# Transverse speed of sound and density for a set of crystals that contain iron

For 10 crystals that contain iron, the transverse speed of sound and density were calculated with EAM in LAMMPS and collected in the table below.

```
crystal,transverse speed of sound (km/s),density (g/cm³)
FeCo7 (Cmm2),2.629,8.72
FeNi2Pt (Cmmm),2.065,13.36
Fe2Ni5Pd4Pt (Pm),2.079,11.16
Fe4Pd3 (R-3m),2.260,9.75
FeCoNi (Imm2),2.507,8.57
Fe2Ni3Pt3 (P4mm),1.889,14.85
Fe3CoNi8 (Pmmm),2.797,8.66
Fe9CoPt2 (C2/m),2.767,11.44
Fe2CoNi4Pd (Pmma),2.494,9.07
FeCo2Ni4Pt (P-4m2),2.404,11.10
```

Fe3CoNi8 came out with the highest transverse speed of sound (2.797 km/s), while Fe2Ni3Pt3 had the lowest (1.889 km/s). In most pairs of crystals, the one with the higher density had the lower transverse speed of sound. Not every pair followed it. Fe9CoPt2 had a higher density than Fe4Pd3 (11.44 g/cm³ against 9.75 g/cm³), but a transverse speed of sound of 2.767 km/s, which was higher than the 2.260 km/s of Fe4Pd3. Of the crystals in the table, 6 contain cobalt. Their mean transverse speed of sound was 2.600 km/s, against 2.073 km/s for the others.